PBEsol calculations in Quantum ESPRESSO supplied the volume per atom and elastic constant C12 of the 12 crystals of three elements in the following table.

| crystal | volume per atom (Å³) | C12 (GPa) |
|---|---|---|
| Pb6SeS5 (P-3m1) | 26.143 | 31 |
| LaTeF (P4/nmm) | 22.721 | 57 |
| SrRh2P2 (I4/mmm) | 17.830 | 84 |
| Si3PbC4 (P3m1) | 12.058 | 96 |
| Al2NiRh (P4/mmm) | 12.475 | 148 |
| Sc3TlB (Pm-3m) | 19.845 | 37 |
| K2AlF5 (P4/mmm) | 16.226 | 5 |
| Sc3AlC (Pm-3m) | 17.811 | 42 |
| InAlN2 (R3m) | 12.853 | 104 |
| YCuO2 (R-3m) | 15.036 | 69 |
| ZnHg2Te3 (I-4m2) | 32.382 | 26 |
| ScB2C2 (P4/mbm) | 8.851 | 284 |

On the whole, the elastic constant C12 is lower where the volume per atom is larger. The tendency fails for LaTeF relative to K2AlF5: the volume per atom is larger for LaTeF (22.721 Å³, as against 16.226 Å³), whereas the elastic constant C12 is higher (57 GPa, as against 5 GPa).